### Values of linear thermal expansion coefficient at 300 K and basal-plane lattice thermal conductivity at 300 K obtained for crystals that contain aluminium

The table below lists the linear thermal expansion coefficient at 300 K and basal-plane lattice thermal conductivity at 300 K of 6 crystals that contain aluminium, as calculated with PET-OMAD-S in UPET 0.3.1.

```
crystal,linear thermal expansion at 300 K (×10⁻⁶/K),basal-plane lattice thermal conductivity at 300 K (W/(m K))
YAlN2 (P3m1),6,19.1
AlGa3P4 (P3m1),5,54.1
Al2GaAs3 (I-4m2),5,35.8
Al3As2P (I-4m2),4,44.8
GaAlN2 (P-4m2),4,144.2
Al2GaN3 (P3m1),3,152.8
```

The linear thermal expansion coefficient at 300 K ranged from 3 ×10⁻⁶/K for Al2GaN3 to 6 ×10⁻⁶/K for YAlN2. A smaller linear thermal expansion coefficient at 300 K was usually found in the crystals whose basal-plane lattice thermal conductivity at 300 K was higher. Compared with Al3As2P, AlGa3P4 had a higher basal-plane lattice thermal conductivity at 300 K, 54.1 W/(m K) against 44.8 W/(m K), and yet a larger linear thermal expansion coefficient at 300 K, 5 ×10⁻⁶/K against 4 ×10⁻⁶/K, contrary to the tendency.